The following table covers 15 crystals of space group P4/mmm. The density and mean nearest-neighbour distance given there were calculated in UPET with PET-OMat-S+D3(BJ). The mean atomic mass is simply derived from the formula and is not a calculated result. It is worth keeping in mind that not all of these crystals are necessarily possible to make. Calculations like these cannot tell, and some exist only on paper.

| crystal | mean atomic mass (u) | density (g/cm³) | mean nearest-neighbour distance (Å) |
|---|---|---|---|
| K2SrH2Br2 | 46.8 | 2.5 | 2.824 |
| CsNaPb2Cl6 | 78.3 | 3.5 | 3.077 |
| K4NiPtH4 | 41.4 | 3.6 | 2.054 |
| CsKPb2Cl6 | 79.9 | 3.7 | 3.039 |
| LiMg6CrO8 | 20.8 | 3.7 | 2.033 |
| CsRbPb2Cl6 | 84.5 | 3.9 | 3.051 |
| LiMg6InO8 | 24.7 | 4.2 | 2.073 |
| CsPbBrCl2 | 98.2 | 4.3 | 3.093 |
| YSc2AlN4 | 32.7 | 4.7 | 2.092 |
| ScAl2InN4 | 33.7 | 5.4 | 2.140 |
| YAl2InN4 | 39.2 | 5.7 | 2.172 |
| Al2GaInN4 | 36.8 | 6.2 | 2.042 |
| Ba2HfTiO6 | 59.7 | 7.2 | 2.184 |
| YBi2ClO4 | 75.8 | 7.6 | 2.395 |
| LaLuN2 | 85.5 | 9.0 | 2.504 |

In the table, CsPbBrCl2 has the largest mean nearest-neighbour distance and LiMg6CrO8 the smallest mean nearest-neighbour distance, with values of 3.093 Å and 2.033 Å respectively. There is a general tendency for the mean atomic mass to be higher where the mean nearest-neighbour distance is larger.

This does not hold for CsNaPb2Cl6 and LaLuN2. The mean nearest-neighbour distance of CsNaPb2Cl6 is larger, at 3.077 Å against 2.504 Å, but its mean atomic mass is lower, at 78.3 u against 85.5 u. For CsNaPb2Cl6 3.077 Å, CsKPb2Cl6 3.039 Å, CsRbPb2Cl6 3.051 Å, in which one element is replaced by the next one down its group, the mean nearest-neighbour distance follows no consistent direction.